## Work function, surface energy and density of states near the Fermi level for a set of films that contain niobium

Below are the work function, surface energy and density of states near the Fermi level of 12 films that contain niobium. The values are results of PBEsol calculations carried out with VASP 6.6.1.

```
crystal        crystal structure    film  work function (eV)  surface energy (J/m²)  DOS within 0.2 eV of the Fermi level (states/eV per atom)
TaNbSe8(100)                P422  11.8 Å                5.27                  0.167                                                       0.41
NbRuO4(100)                 Cmmm   6.5 Å                5.07                  1.090                                                       0.82
NbWMo(11-20)                P3m1   9.0 Å                4.59                  3.045                                                       0.72
NbW2Si6(001)                Fmmm  13.7 Å                4.44                  2.554                                                       0.49
TaNbN2(100)                 Imm2   5.9 Å                4.26                  3.280                                                       0.63
TiNbCu2(100)                P2/m   4.8 Å                4.13                  2.341                                                       1.37
Nb4CoSi(101)              P4/mcc   5.8 Å                4.07                  2.715                                                       1.12
TiNbC2(11-20)               R-3m   6.2 Å                3.97                  3.719                                                       0.56
TiNbCN(11-20)               P3m1   5.9 Å                3.69                  2.647                                                       0.56
Nb5Se2S2(001)               C2/m  13.8 Å                3.59                  0.891                                                       0.61
TaNbVC3(010)                Imm2   4.4 Å                3.58                  1.781                                                       0.44
YNbPd(110)                  I4mm   9.1 Å                3.36                  1.393                                                       1.07
```

A clear trend of the density of states near the Fermi level with the work function is not found for these crystals. The mean work function is 3.75 eV for the 3 crystals that contain carbon and 4.31 eV for all other crystals in the table.